Computed volume per atom, Fermi velocity and density of states near the Fermi level across crystals of three elements

For 6 crystals of three elements, volume per atom, Fermi velocity and density of states near the Fermi level were computed with SIESTA at the WC level and are collected below.

| crystal | structure | volume per atom (Å³) | mean Fermi velocity (×10⁵ m/s) | DOS within 0.2 eV of the Fermi level (states/eV per atom) |
|---|---|---|---|---|
| Ti2AlMo | P4/mmm | 15.87 | 3.54 | 0.665 |
| HfNi2W | Pmmm | 14.02 | 3.62 | 0.962 |
| TiAlNi2 | Heusler | 12.47 | 3.09 | 0.853 |
| CuAu2Bi | Heusler | 18.76 | 8.09 | 0.490 |
| MnTlNi2 | Heusler | 13.74 | 4.63 | 0.678 |
| InAgSn2 | P-3m1 | 25.84 | 8.98 | 0.402 |

We find the smallest volume per atom for TiAlNi2, 12.47 Å³, and the largest for InAgSn2, 25.84 Å³. Crystals with a larger volume per atom tend to have a lower density of states near the Fermi level. This does not hold for HfNi2W and TiAlNi2: HfNi2W has the larger volume per atom (14.02 Å³ against 12.47 Å³), but its density of states near the Fermi level is higher (0.962 states/eV per atom against 0.853 states/eV per atom).